Calculated mean nearest-neighbour distance and effective electron mass for crystals of space group P-4m2

Entries: 12 crystals of space group P-4m2. Columns: mean nearest-neighbour distance and effective electron mass, as calculated with PBEsol in VASP 6.6.1. Only the mean atomic mass is not computed here. It is derived from the formula.

```
crystal       mean nearest-neighbour distance (Å)  electron mass (mₑ)  mean atomic mass (u)
Cs2Sr2Br3Cl3                               3.0943                 0.4                 78.71
Cs2Pb2Br3Cl3                               3.0859                 0.2                102.63
CsRbMgSe2                                  3.0073                 0.3                 80.12
RbSrInP2                                   2.9394                 0.2                 69.97
MnZnTe2                                    2.6381                 0.7                 93.88
Al3AuAs2Se2                                2.4608                 0.1                 73.21
TaVCu6Se8                                  2.3876                 1.3                 77.81
GaBAs2                                     2.2098                 0.2                 57.59
YAlN2                                      2.0254                 0.3                 35.98
Zr3GeO8                                    2.0131                 0.4                 39.52
Li12WMoN8                                  1.9642                 2.7                 21.60
Si3SnO8                                    1.6358                 0.7                 27.58
```

Of all entries, Cs2Sr2Br3Cl3 has the largest mean nearest-neighbour distance at 3.0943 Å, while Si3SnO8 has the smallest at 1.6358 Å. Crystals with a larger mean nearest-neighbour distance mostly have a higher mean atomic mass. The comparison between Cs2Sr2Br3Cl3 and MnZnTe2 breaks the pattern. The mean nearest-neighbour distance is 3.0943 Å for Cs2Sr2Br3Cl3 and 2.6381 Å for MnZnTe2, but the mean atomic mass of Cs2Sr2Br3Cl3, 78.71 u, is lower than the 93.88 u found for MnZnTe2.